Calculated density and formation energy for crystals of space group P4mm

We calculated the density and formation energy of 10 crystals of space group P4mm with PBE, using VASP. The results are collected in the table.

| crystal | density (g/cm³) | formation energy (eV/atom) |
|---|---|---|
| Ta3SbS10 | 3.02 | -0.304 |
| CoAsO3 | 5.56 | -0.700 |
| Ca2HfSnO6 | 5.67 | -2.729 |
| ZrPbTe3 | 5.77 | -0.438 |
| CaPd2AsP | 6.46 | -0.760 |
| SrZrPd4Si4 | 6.79 | -0.697 |
| SrPd2AsP | 6.89 | -0.782 |
| BaPd2AsP | 6.91 | -0.782 |
| MnFeCo3Pd3 | 9.55 | -0.043 |
| Fe2Co2NiPt | 11.02 | -0.059 |

Sorting the crystals by formation energy did not bring the density into any clear order. The density ranged from 3.02 g/cm³ for Ta3SbS10 to 11.02 g/cm³ for Fe2Co2NiPt.